# Oxygen vacancies in crystals that contain oxygen and their outward shift of the neighbours and defect formation energy

SevenNet calculations with SevenNet-0 supplied the outward shift of the neighbours and defect formation energy of the 8 oxygen vacancies in crystals that contain oxygen tabulated below.

```
crystal    crystal structure                                                                                        defect  mean outward shift of neighbours (Å)  defect formation energy (eV)
GaInCu2O4              P-3m1                                           O vacancy (next to 1 Cu and 3 Ga), cell of 31 atoms                                  0.04                          3.98
BaLaGaO4                I4mm                                                    O vacancy (next to 1 Ga), cell of 34 atoms                                 -0.93                          4.69
MgZnO2                    Cm  O vacancy (next to 1 Mg and 3 Zn), −2% biaxial strain in the (10-10) plane, cell of 31 atoms                                 -0.07                          4.85
LaYO3                   P3m1                                                     O vacancy (site 3 of 9), cell of 44 atoms                                 -0.16                          5.16
AlGaO3                    Cm                                                     O vacancy (site 5 of 6), cell of 29 atoms                                 -0.02                          5.17
Zn4SiGeO8                I-4                                                    O vacancy (next to 1 Si), cell of 41 atoms                                 -0.18                          5.35
ZnGa2O4               spinel                                                                   O vacancy, cell of 27 atoms                                 -0.12                          5.45
Zr2HfTiO8              P-42m                                                     O vacancy (3-fold site), cell of 23 atoms                                  0.07                          5.87
```

Sorting the table by outward shift of the neighbours does not bring the defect formation energies into any clear order. Of the crystals listed, the O vacancy in Zr2HfTiO8 has the highest defect formation energy, 5.87 eV, and the O vacancy in GaInCu2O4 the lowest, 3.98 eV.

The defects are neutral, and their energies are for atoms exchanged with the pure elements.